### Crystals of three elements, calculated effective hole mass and band gap

The table lists effective hole mass and band gap for 18 crystals of three elements, calculated with LDA in FLEUR. The crystal structures were relaxed beforehand with r2SCAN+D3(BJ).

```
crystal,hole mass (mₑ),band gap (eV)
ZrSeS (P3m1),0.29,0.51
GaInS2 (R3m),0.30,0.81
GaInS2 (P-3m1),0.30,0.85
Zr2Se3S (Cm),0.31,0.34
CdPbTe2 (R3m),0.39,0.47
ScAlSe3 (P3m1),0.44,1.09
BiTeF (P6_3mc),0.44,0.96
SiSeS (P3m1),0.51,0.58
Al2SeS (P-6m2),0.53,1.13
Al2SeS (R3m),0.54,1.20
InSbS (C2/m),0.54,0.74
ZnSnO2 (P4/nmm),0.64,1.27
MoSeS (C2/m),0.87,0.80
Sn3Se2S4 (P-1),0.88,0.91
BiSeI (Pnma),0.91,1.39
ZrNCl (R-3m),0.92,1.71
BiBrO (P4/nmm),1.01,2.05
BiSI (Pnma),1.32,1.64
```

A larger effective hole mass generally goes with a larger band gap in this set. An exception: the effective hole mass of MoSeS is larger than that of ScAlSe3 (0.87 mₑ against 0.44 mₑ), whereas its band gap is smaller (0.80 eV against 1.09 eV). Likewise, SiSeS combines a larger effective hole mass than GaInS2 (P-3m1) (0.51 mₑ versus 0.30 mₑ) with a smaller band gap (0.58 eV versus 0.85 eV). The largest effective hole mass is found for BiSI and the smallest effective hole mass for ZrSeS, at 1.32 mₑ and 0.29 mₑ. The 4 crystals that contain bismuth have a mean effective hole mass of 0.92 mₑ, the others one of 0.53 mₑ.

The band gaps here come from LDA, which usually gives smaller values than measurement.